Below are 15 crystals of space group Cm. Their density and volume per atom come from PET-MAD-S 1.6 calculations run in UPET 0.3.1. The mean atomic mass is read off the formula, so it does not depend on the calculations.

```
crystal       density (g/cm³)  volume per atom (Å³)  mean atomic mass (u)
Al2GaAu3Te6              6.66                  30.7                   123
In4Sb3As                 5.62                  33.2                   112
Ba4CdSnAs4               5.37                  33.4                   108
Cd6TeSe4S                5.45                  29.2                    96
Li3Cd3Ag6Sn4             7.92                  19.4                    93
Si5GePb2                 5.23                  24.9                    78
Ge7Sn                    5.30                  24.6                    78
Si5Ge6Pb                 4.74                  22.9                    65
HfNb2MoN4               10.05                  10.7                    65
Si4Ge4PbC                5.12                  20.2                    62
Al6Sb3As2P               3.82                  25.7                    59
Mg5Zn3Se4S4              3.41                  23.2                    48
AlGa3P2N2                4.35                  15.5                    41
GaAlN2                   4.75                  10.9                    31
Al2PN                    2.79                  14.7                    25
```

Sorting by density roughly sorts by mean atomic mass as well, in the same direction. Compare HfNb2MoN4 and Ba4CdSnAs4: the density is 10.05 g/cm³ for HfNb2MoN4 and 5.37 g/cm³ for Ba4CdSnAs4, while the mean atomic mass is 65 u and 108 u. So here the higher density goes with the lower mean atomic mass. Ba4CdSnAs4 has the heavier atoms but still the lower density. This follows from the larger volume per atom in Ba4CdSnAs4: 33.4 Å³, against 10.7 Å³ in HfNb2MoN4. Density is mean atomic mass over volume per atom, and the volume difference outweighs the mass difference. A further case is GaAlN2 compared with Al6Sb3As2P. Although GaAlN2 has the higher density of the two, at 4.75 g/cm³ against 3.82 g/cm³, it shows the lower mean atomic mass, 31 u against 59 u. Why is Al6Sb3As2P less dense than GaAlN2 when its atoms are heavier? Its volume per atom is 25.7 Å³, compared with 10.9 Å³ for GaAlN2. Since density is mean atomic mass over volume per atom, this difference in volume decides the matter. The mean density is 3.65 g/cm³ for the 3 crystals that contain phosphorus and 5.80 g/cm³ for those that do not.